Results for crystals of three elements: band gap and effective electron mass

For 18 crystals of three elements, the band gap and effective electron mass were calculated in SIESTA at the WC level and are listed in the table. Structures come from an earlier relaxation with r2SCAN. Unlike the other columns, the mean atomic mass needs no calculation and follows from the formula.

| crystal | structure | band gap (eV) | electron mass (mₑ) | mean atomic mass (u) |
|---|---|---|---|---|
| TaNb3N4 | Cm | 0.37 | 0.47 | 64.5 |
| NbRhSi | half-Heusler | 0.42 | 0.17 | 74.6 |
| Si5GeP8 | Cc | 0.47 | 0.38 | 32.9 |
| NbRhGe | half-Heusler | 0.64 | 0.20 | 89.5 |
| Zn5Te4Se | R3m | 0.82 | 0.09 | 91.6 |
| Zn3HgS4 | P3m1 | 0.82 | 0.13 | 65.6 |
| AlIn4P5 | I-4m2 | 1.00 | 0.09 | 64.1 |
| Zn5Te3Se2 | Cm | 1.11 | 0.09 | 86.8 |
| SiPbO3 | Amm2 | 1.31 | 0.22 | 56.7 |
| MgZn4Te5 | R3m | 1.35 | 0.09 | 92.4 |
| Sc5BN6 | R32 | 1.60 | 1.01 | 26.6 |
| PbTiO3 | Amm2 | 1.95 | 0.84 | 60.6 |
| Mg5Te3Se2 | Cm | 2.20 | 0.17 | 66.2 |
| HfSn3O8 | C222 | 2.30 | 0.31 | 55.2 |
| AlInO3 | R3c | 2.40 | 0.29 | 38.0 |
| La2Sn2O7 | Fd-3m | 2.77 | 0.32 | 57.0 |
| Na2GeO3 | Cmc2_1 | 3.13 | 0.42 | 27.8 |
| Na3ScF6 | Fm-3m | 5.87 | 0.60 | 22.8 |

The mean atomic mass and the effective electron mass tend to move in opposite directions: where the mean atomic mass is higher, the effective electron mass is usually smaller. NbRhGe goes against this tendency. Its mean atomic mass is higher than that of AlIn4P5 (89.5 u against 64.1 u), yet its effective electron mass is larger (0.20 mₑ against 0.09 mₑ).